Transverse speed of sound, formation energy and Poisson's ratio of crystals of space group R-3 that contain oxygen

The following table gives transverse speed of sound, formation energy and Poisson's ratio for 17 crystals of space group R-3 that contain oxygen, as calculated by MACE at the MACE-MPA-0 level.

```
crystal      transverse speed of sound (km/s)  formation energy (eV/atom)  Poisson's ratio
BaTiAl2O6                                 3.3                      -3.125           0.3174
Nd2AlGaO6                                 3.6                      -3.093           0.2840
AlInO3                                    3.9                      -2.394           0.2954
Zn2SiSnO6                                 2.4                      -1.883           0.4002
CaLa2SiO6                                 2.9                      -3.281           0.3406
Na6CuAgO4                                 1.8                      -1.113           0.3764
AlRuBi2O6                                 2.3                      -1.611           0.3181
Pr2TiAlO6                                 2.1                      -3.327           0.4210
La4Hf3O12                                 3.0                      -3.690           0.2871
CaSnO3                                    3.3                      -2.424           0.3026
La4Zr2SiO12                               3.2                      -3.438           0.3131
RbSn2As3O12                               2.8                      -1.607           0.1990
Ca2LaRuO6                                 3.2                      -2.523           0.3160
SiPbB2O6                                  3.4                      -2.394           0.3006
ZnHgC2O6                                  2.0                      -1.341           0.3900
SiSn3O8                                   4.1                      -1.884           0.2906
LaMg2SbO6                                 3.8                      -2.570           0.2653
```

Crystals with a higher Poisson's ratio tend to have a lower transverse speed of sound. The tendency does not hold for SiPbB2O6 compared with RbSn2As3O12. Although SiPbB2O6 has the higher Poisson's ratio (0.3006, against 0.1990 for RbSn2As3O12), its transverse speed of sound of 3.4 km/s is higher than the 2.8 km/s of RbSn2As3O12. Another case: BaTiAl2O6 has a higher Poisson's ratio than La4Hf3O12 (0.3174 vs. 0.2871), while the transverse speed of sound of BaTiAl2O6 (3.3 km/s) is higher than that of La4Hf3O12 (3.0 km/s).